Table of crystals of space group P2_1/m that contain tin with density and band gap

We calculate density and band gap for 16 crystals of space group P2_1/m that contain tin with PBEsol, running VASP 6.6.1, and list the results below. Unlike the other columns, the mean atomic mass is read off the formula rather than computed.

| crystal | density (g/cm³) | band gap (eV) | mean atomic mass (u) |
|---|---|---|---|
| MgSnO2 | 4.571 | 1.711 | 43.8 |
| Si4Ge3Sn | 4.124 | 0.335 | 56.1 |
| CuAu2Sn | 13.905 | 0.000 | 144.0 |
| RbSnCl3 | 3.214 | 2.751 | 62.1 |
| CuAg5Sn2 | 9.980 | 0.000 | 105.0 |
| Ag2PdSn | 10.637 | 0.000 | 110.2 |
| SiGeSn2 | 5.074 | 0.000 | 84.5 |
| CuPd2Sn | 10.838 | 0.000 | 98.8 |
| SiSn2Pb | 6.111 | 0.000 | 118.2 |
| GeSn2N4 | 5.733 | 0.542 | 52.3 |
| MgSn3O4 | 6.028 | 0.418 | 55.6 |
| In2CuSn | 7.857 | 0.000 | 103.0 |
| HfSnS4 | 5.813 | 0.174 | 70.9 |
| Na2SnSbCO7 | 3.728 | 0.000 | 34.2 |
| Sn3P2N2 | 5.303 | 0.000 | 63.7 |
| Na2SnAsCO7 | 3.469 | 0.000 | 30.3 |

The table shows the density mostly following the mean atomic mass: higher mean atomic mass, higher density. Not every pair follows the pattern. For RbSnCl3 and MgSnO2, the mean atomic masses are 62.1 u and 43.8 u, so RbSnCl3 has the higher mean atomic mass, yet the densities are 3.214 g/cm³ and 4.571 g/cm³, and the density of RbSnCl3 is the lower one. The larger volume per atom explains why RbSnCl3 is less dense than MgSnO2 despite its heavier atoms. The volume per atom is 32.085 Å³ for RbSnCl3 and 15.893 Å³ for MgSnO2, and density equals mean atomic mass over volume per atom. Averaged over the 4 crystals that contain copper, the density is 10.645 g/cm³, against 5.317 g/cm³ for the rest. The density is highest for CuAu2Sn (13.905 g/cm³) and lowest for RbSnCl3 (3.214 g/cm³).